**Table of density of states near the Fermi level and distance to the site's neighbours for point defects in crystals that contain germanium**

Each row is one of 9 point defects in crystals that contain germanium. The columns give the density of states near the Fermi level and distance to the site's neighbours. These were calculated in VASP 6.6.1 with PBEsol.

| crystal | crystal structure | defect | DOS within 0.4 eV of the Fermi level (states/eV per atom) | mean distance to neighbours (Å) |
|---|---|---|---|---|
| Ge2PbC3 | P3m1 | B-doped, cell of 24 atoms | 0.1 | 1.7817 |
| Pt4SiGe3 | Pm | 25% Ag | 0.3 | 2.7708 |
| Si3GeC2 | I-4m2 | 25% N | 0.2 | 1.8666 |
| Ti5Ge3 | P6_3/mcm | Hf-doped, cell of 32 atoms | 0.7 | 2.6918 |
| BeGeAs2 | R3m | Si-doped, cell of 28 atoms | 0.1 | 2.3829 |
| Si3Ge2C | P3m1 | 25% P | 0.3 | 2.2795 |
| Hf2Ge | I4/mcm | Si-doped, cell of 24 atoms | 0.4 | 2.7437 |
| W2SiGeO8 | Cmmm | 6.25% N | 0.2 | 1.7662 |
| Ti2Zn3Ge3 | C2/m | 11.1% Ga | 0.4 | 2.7948 |

The distance to the site's neighbours ranges from 1.7662 Å for W2SiGeO8 with 6.25% N to 2.7948 Å for Ti2Zn3Ge3 with 11.1% Ga. Crystals with a larger distance to the site's neighbours mostly have a higher density of states near the Fermi level. The tendency does not hold for Pt4SiGe3 with 25% Ag and Hf-doped Ti5Ge3. The distance to the site's neighbours of Pt4SiGe3 with 25% Ag is larger (2.7708 Å, against 2.6918 Å for Hf-doped Ti5Ge3). Its density of states near the Fermi level is lower (0.3 states/eV per atom, against 0.7 states/eV per atom). Si-doped BeGeAs2 and Si3GeC2 with 25% N are another exception. Si-doped BeGeAs2 has the larger distance to the site's neighbours (2.3829 Å against 1.8666 Å), but its density of states near the Fermi level is lower: 0.1 states/eV per atom against 0.2 states/eV per atom. The 3 crystals that contain carbon have a mean distance to the site's neighbours of 1.9759 Å. The others have a mean of 2.5250 Å.